Table of elastic constant C33, Debye temperature and elastic constant C44 for crystals of space group P-6m2

The table lists elastic constant C33, Debye temperature and elastic constant C44 for 8 crystals of space group P-6m2. All values were calculated with PET-OMAD-S in UPET.

```
crystal    C33 (GPa)  elastic Debye temperature (K)  C44 (GPa)
TaVN2            750                          678.2     197.39
NbIr6Mo          655                          414.1     160.20
HfNbN2           459                          520.1     126.62
TiNbAlC          272                          605.9     113.96
CuRu3            431                          467.1     103.23
HfGaHg           165                          220.9      62.73
In2Ag3Au3        158                          174.2      29.18
BaNaAs            55                          183.4       9.16
```

The table shows a tendency. As the Debye temperature grows, the elastic constant C44 mostly grows as well. Compare TiNbAlC with NbIr6Mo. The Debye temperature of TiNbAlC is higher: 605.9 K against 414.1 K. The elastic constant C44 of TiNbAlC is lower: 113.96 GPa against 160.20 GPa.

The Debye temperature is highest for TaVN2 (678.2 K). It is lowest for In2Ag3Au3 (174.2 K). Split the table by whether the crystals contain niobium. The 3 that do have a mean Debye temperature of 513.4 K. The others have a mean of 344.8 K.